**The change in volume per atom and maximum atomic spin moment of point defects in crystals that contain tin from calculations**

The table lists the change in volume per atom and maximum atomic spin moment of 6 point defects in crystals that contain tin. We calculate all values with HISS in the unnamed plane-wave code.

| crystal | crystal structure | defect | change in volume (%) | max. spin moment of an atom (μB) |
|---|---|---|---|---|
| MgSnAsP | I2_12_12_1 | Ge-doped, cell of 32 atoms | 0.520 | 0.4 |
| AuSn | NiAs type | V-doped, cell of 32 atoms | -0.561 | 2.9 |
| Cu2ZnSnS4 | I-42m | Fe-doped, cell of 32 atoms | 0.318 | 3.6 |
| Cu3Sn | P6_3/mmc | Mn-doped, cell of 24 atoms | 1.752 | 4.4 |
| Cu2ZnSnSe4 | I-42m | Nb-doped, cell of 40 atoms | -0.316 | 0.8 |
| CdSiSnO5 | C2/c | Ga-doped, cell of 32 atoms | 1.818 | 0.4 |

Of all the crystals here, Ga-doped CdSiSnO5 shows the largest change in volume per atom, at 1.818 %, while V-doped AuSn shows the smallest change in volume per atom, at -0.561 %. The change in volume per atom does not follow the maximum atomic spin moment in any clear way here.